The table lists maximum zone-centre phonon frequency without LO shift, Fermi velocity and minimum optical phonon frequency for 6 crystals of the CdI2 type, calculated at the r2SCAN+rVV10 level with VASP 6.6.1.

| crystal | max. phonon at Γ, no LO shift (cm⁻¹) | mean Fermi velocity (×10⁵ m/s) | min. optical phonon at Γ (cm⁻¹) |
|---|---|---|---|
| CuBr2 | 175 | 1.71 | -72.2 |
| VS2 | 449 | 3.06 | 229.5 |
| TaSe2 | 267 | 5.20 | 149.5 |
| SiTe2 | 328 | 5.23 | 82.3 |
| TaS2 | 380 | 5.44 | 221.0 |
| NiTe2 | 225 | 5.88 | 80.6 |

Among these crystals, NiTe2 shows the highest Fermi velocity and CuBr2 the lowest, with 5.88 ×10⁵ m/s and 1.71 ×10⁵ m/s. The Fermi velocity appears unrelated to the maximum zone-centre phonon frequency without LO shift within this set.

Phonon frequencies listed as negative are imaginary, so the structure in this form is not dynamically stable.